# Drude plasma energy, product of resistivity and mean free path, mean nearest-neighbour distance and formation energy of crystals that contain copper

Let's look at 11 crystals that contain copper. We use the unnamed code with PBEsol to calculate their Drude plasma energy, product of resistivity and mean free path, mean nearest-neighbour distance and formation energy, and the table sums them up.

```
crystal              Drude plasma energy (eV)  resistivity × mean free path (×10⁻¹⁶ Ω m²)  mean nearest-neighbour distance (Å)  formation energy (eV/atom)
SrCuPdGe2 (I-4m2)                       5.457                                       11.88                                2.649                       -0.56
InCu2Au (P3m1)                          6.612                                       11.72                                2.598                        0.14
Zn2CdCu (P4/mmm)                        8.307                                       10.71                                2.604                        0.01
Al2CuPt3 (P4/mmm)                       6.613                                       10.50                                2.606                       -0.77
CuAuSn (R-3m)                           7.072                                       10.49                                2.580                       -0.03
Cu3Sn (Fm-3m)                           7.752                                        9.99                                2.621                        0.05
Nb2CuRu (P4/mmm)                        5.003                                        9.74                                2.708                       -0.01
Cu2Ag (cubic Laves)                     6.838                                        9.39                                2.553                        0.07
Ti3Cu2Mo (P4/mmm)                       4.177                                        9.08                                2.638                       -0.10
Ti2AlCu (I4/mmm)                        5.074                                        7.14                                2.730                       -0.26
Cu2Ru (Immm)                            6.351                                        5.78                                2.475                        0.32
```

Cu2Ru has the highest formation energy in the table, 0.32 eV/atom, and Al2CuPt3 has the lowest, -0.77 eV/atom. The table shows a clear tendency. Crystals whose formation energy is higher mostly have a mean nearest-neighbour distance that is smaller. Take Nb2CuRu and Al2CuPt3. The formation energy of Nb2CuRu is higher, -0.01 eV/atom against -0.77 eV/atom, but its mean nearest-neighbour distance, 2.708 Å, is larger than that of Al2CuPt3, 2.606 Å.